## Work function, surface energy and mean nearest-neighbour distance across films that contain silver

Below you'll find work function, surface energy and mean nearest-neighbour distance for 10 films that contain silver. These are calculated values (PBE, run in the unnamed plane-wave code).

\begin{tabular}{lrrrrr}
\hline
crystal & crystal structure & film & work function (eV) & surface energy (J/m²) & mean nearest-neighbour distance (Å) \\
\hline
Al3Cu4AgPt2(010) & Cm & 4.2 Å & 4.61 & 1.173 & 2.50 \\
In3Ag2Au3Pd4(010) & Imm2 & 6.3 Å & 4.40 & 0.939 & 2.83 \\
CoAg(11-20) & R-3m & 9.5 Å & 4.21 & 1.023 & 2.53 \\
CsYAg8(010) & C2/m & 4.7 Å & 3.52 & 0.532 & 2.91 \\
GaAg2Sn(11-20) & P-6m2 & 4.8 Å & 4.35 & 0.481 & 2.75 \\
Ni2AgAu(010) & C2/m & 4.2 Å & 4.66 & 1.216 & 2.53 \\
Al3Ag(001) & P2/c & 12.1 Å & 4.06 & 0.746 & 2.83 \\
In3Ag5(11-20) & P-3m1 & 6.2 Å & 4.04 & 0.496 & 2.90 \\
In2Ag(101) & I4/mcm & 13.4 Å & 3.99 & 0.452 & 2.92 \\
ScAg2(110) & I4/mmm & 10.1 Å & 4.01 & 1.069 & 2.90 \\
\hline
\end{tabular}

The highest surface energy here belongs to Ni2AgAu(010), at 1.216 J/m². The lowest surface energy belongs to In2Ag(101), at 0.452 J/m². There is a general tendency for the surface energy to be lower where the mean nearest-neighbour distance is larger, with some exceptions.

A case that breaks the pattern is ScAg2(110). Its mean nearest-neighbour distance is larger than that of GaAg2Sn(11-20) (2.90 Å vs. 2.75 Å), and still its surface energy is higher, 1.069 J/m² against 0.481 J/m² for GaAg2Sn(11-20). CsYAg8(010) and ScAg2(110) are practically tied on mean nearest-neighbour distance (2.91 Å vs. 2.90 Å), while the surface energy differs clearly (0.532 J/m² vs. 1.069 J/m²). For the 3 crystals that contain indium, the mean surface energy is 0.629 J/m². For all the others it is 0.891 J/m².